Table of defect formation energy and maximum shift of a host atom for carbon vacancies

For 15 carbon vacancies, the defect formation energy and maximum shift of a host atom were calculated with PBE, using GPAW 26.7.0, and the results are collected in the following table.

| crystal | crystal structure | defect | defect formation energy (eV) | max. shift of a host atom (Å) |
|---|---|---|---|---|
| Si3Ge2C | P3m1 | C vacancy (4-fold site), cell of 35 atoms | −2.0 | 1.66 |
| Si4GeSnC4 | P3m1 | C vacancy (site 3 of 4), cell of 29 atoms | 2.8 | 0.92 |
| SiC | Imm2 | C vacancy (site 2 of 3), cell of 29 atoms | 2.5 | 0.33 |
| SrC2 | I4/mmm | C vacancy, cell of 23 atoms | 3.3 | 0.33 |
| TaSi3C4 | P3m1 | C vacancy (site 2 of 4), cell of 31 atoms | 2.1 | 0.33 |
| ZrSi5C6 | R3 | C vacancy (site 4 of 4), cell of 23 atoms | 3.7 | 0.28 |
| Si2Pb3C3 | – | C vacancy (site 2 of 3), sheet, cell of 31 atoms | −1.9 | 0.27 |
| TaC | P6_3mc | C vacancy (site 1 of 2), cell of 31 atoms | 1.2 | 0.23 |
| Ti2Si3C5 | P3m1 | C vacancy (site 2 of 5), cell of 29 atoms | 2.5 | 0.20 |
| Si4SnC5 | R3m | C vacancy (site 5 of 5), cell of 29 atoms | 0.1 | 0.19 |
| HfTiC2 | R-3m | C vacancy, cell of 27 atoms | 0.9 | 0.14 |
| GeSiC2 | P-4m2 | C vacancy, cell of 31 atoms | 3.7 | 0.13 |
| Si5SnC6 | P3m1 | C vacancy (site 3 of 6), cell of 47 atoms | −0.1 | 0.12 |
| Si3GeC4 | P3m1 | C vacancy (site 4 of 4), cell of 31 atoms | 3.9 | 0.12 |
| NbSi5C6 | P3m1 | C vacancy (site 2 of 6), cell of 47 atoms | 3.1 | 0.10 |

The defect formation energy does not follow the maximum shift of a host atom in any evident way here. Of the crystals listed, the C vacancy in Si3GeC4 has the highest defect formation energy, 3.9 eV, and the C vacancy in Si3Ge2C the lowest, −2.0 eV. Here the defects are neutral, and the energies are for atoms exchanged with the pure elements.